**Films that contain chlorine: calculated band gap, surface energy and electron affinity**

Below are 7 films that contain chlorine. For each one, GPAW calculations at the PBE level give the band gap, surface energy and electron affinity shown.

```
crystal         crystal structure    film  band gap (eV)  surface energy (J/m²)  electron affinity (eV)
KClO4(001)                   Pnma  11.2 Å           5.51                   0.10                   1.829
CaHCl(11-20)             P6_3/mmc   3.8 Å           3.09                   0.34                   2.512
LiCl(10-10)              wurtzite  13.6 Å           5.76                   0.20                   1.715
K2BrCl(110)                P4/mmm  13.1 Å           4.59                   0.10                   1.521
Cs2PbCl6(110)               Fm-3m   3.8 Å           1.80                   0.09                   5.285
Na3ScCl6(010)              P2_1/c  14.4 Å           3.40                   0.25                   3.713
CsGeBr2Cl(010)                 Cm   8.0 Å           3.02                   0.06                   2.977
```

In general, a larger band gap goes with a smaller electron affinity in this table. KClO4(001) and K2BrCl(110) go against the tendency. The band gap of KClO4(001) is larger (5.51 eV, compared with 4.59 eV), and still its electron affinity is larger: 1.829 eV compared with 1.521 eV. LiCl(10-10) has the largest band gap in the table, 5.76 eV, and Cs2PbCl6(110) has the smallest, 1.80 eV.